### Calculated shear modulus and elastic constant C11 of crystals of space group R3m

Ran 10 crystals of space group R3m in UPET with PET-OMat-S. The table lists the resulting shear modulus and elastic constant C11. Mean atomic mass is not a calculated result. It follows from the formula.

| crystal | shear modulus (GPa) | C11 (GPa) | mean atomic mass (u) |
|---|---|---|---|
| CuAuI2 | 10.0 | 47 | 129 |
| GaInBiSb | 16.2 | 58 | 129 |
| ScPb3B3 | 9.0 | 68 | 100 |
| Mg4CdTeS4 | 16.1 | 69 | 47 |
| GaInBiAs | 22.6 | 76 | 117 |
| GaInBiP | 24.0 | 83 | 106 |
| Ga4SbAs2P | 35.3 | 107 | 73 |
| LuMnCoO4 | 56.4 | 225 | 50 |
| YNbCS | 80.7 | 246 | 56 |
| SnC4 | 63.6 | 386 | 33 |

Elastic constant C11 runs from 47 GPa for CuAuI2 up to 386 GPa for SnC4. Where the elastic constant C11 is higher, the shear modulus is mostly higher as well. One case that does not fit: ScPb3B3 against CuAuI2. The elastic constant C11 of ScPb3B3 is higher (68 GPa against 47 GPa). Its shear modulus is lower (9.0 GPa against 10.0 GPa).